Calculated band gaps of 10 crystals that contain nitrogen (PBE+D4, VASP). All calculations used structures relaxed earlier with PBEsol. The mean atomic mass requires no calculation, only the formula.

| crystal | structure | band gap (eV) | mean atomic mass (u) |
|---|---|---|---|
| Al2GaP2N | P3m1 | 0.000 | 33 |
| GaAl3N4 | Pm | 3.558 | 26 |
| BeCuN | P2_1/c | 0.534 | 29 |
| Si3N4 | P31c | 4.662 | 20 |
| Si2N2O | Cmc2_1 | 5.043 | 20 |
| BeInN | P2_1/c | 0.000 | 46 |
| Ga2PN | Pmn2_1 | 0.000 | 46 |
| KBeN | Cmce | 1.634 | 21 |
| InB2N3 | Cmc2_1 | 0.890 | 30 |
| BeAgN | P2_1/c | 1.149 | 44 |

Where the mean atomic mass is higher, the band gap is mostly smaller. Compared with BeCuN, BeAgN has the higher mean atomic mass (44 u against 29 u), yet its band gap of 1.149 eV is larger than the 0.534 eV of BeCuN.